Here are 10 crystals that contain lithium with their bulk modulus, shear modulus and mean nearest-neighbour distance. Every value comes from a MACE-MPA-0+D3(BJ) calculation in MACE 0.3.16.

```
crystal    structure  bulk modulus (GPa)  shear modulus (GPa)  mean nearest-neighbour distance (Å)
NaLiS2         P-3m1                33.4                11.35                                 2.43
CaLiSnHO4       P2_1                73.0                38.38                                 1.71
KNaLi2Te2       Pccm                26.6                12.87                                 2.93
LiBiBr4         C2/m                13.0                 7.12                                 2.78
Li2TaAsO6         R3                89.8                50.38                                 1.91
LiGaS2        Pmn2_1                52.1                20.83                                 2.25
LiGaSe2        I-42d                41.3                19.03                                 2.44
LiAuO         I4/mmm                79.5                30.96                                 1.99
LiBiO3          R-3c               113.5                50.15                                 1.95
NaLiY2S4          P1                56.7                36.82                                 2.67
```

On the whole, the crystals with a larger mean nearest-neighbour distance are the ones with a lower bulk modulus. The trend fails for LiBiO3 and CaLiSnHO4. LiBiO3 leads in mean nearest-neighbour distance, 1.95 Å to 1.71 Å, and yet its bulk modulus of 113.5 GPa is higher than the 73.0 GPa of CaLiSnHO4. NaLiY2S4 and NaLiS2 likewise go against the tendency. Although NaLiY2S4 has a larger mean nearest-neighbour distance than NaLiS2 (2.67 Å and 2.43 Å), the bulk modulus of NaLiY2S4 is higher (56.7 GPa and 33.4 GPa). The largest mean nearest-neighbour distance belongs to KNaLi2Te2, at 2.93 Å, and the smallest mean nearest-neighbour distance to CaLiSnHO4, at 1.71 Å.